### Lithium-doped crystals: maximum atomic spin moment and density of states near the Fermi level

The table lists the maximum atomic spin moment and density of states near the Fermi level of 11 lithium-doped crystals, calculated with PBEsol in the unnamed code.

```
crystal,crystal structure,defect,max. spin moment of an atom (μB),DOS within 0.4 eV of the Fermi level (states/eV per atom)
ErYCu2,Heusler,"Li-doped, cell of 32 atoms",2.5,1.679
Co,hcp,"Li-doped, cell of 36 atoms",1.7,1.016
CoO,R-3m,"Li-doped, cell of 28 atoms",2.3,0.851
Mn6AlCuC2,P4/mmm,"Li-doped, cell of 40 atoms",2.3,0.842
In2CoAu2,P3m1,"Li-doped, cell of 30 atoms",1.1,0.764
MnFe2NiB2,Fmm2,"Li-doped, cell of 36 atoms",2.0,0.729
MnPd,CsCl type,"Li-doped, cell of 32 atoms",3.9,0.650
Mn2CrTe3,C2/m,"Li-doped, cell of 24 atoms",3.8,0.559
MnTe,NiAs type,"Li-doped, cell of 36 atoms",3.9,0.432
CdNi2O4,I4_1/a,"Li-doped, cell of 28 atoms",0.7,0.398
Al2NiO4,spinel,"Li-doped, cell of 28 atoms",1.7,0.289
```

For the 5 entries that contain manganese, the mean maximum atomic spin moment comes to 3.2 μB. The other entries average 1.7 μB. Sorting the rows by maximum atomic spin moment leaves the density of states near the Fermi level without any recognisable pattern.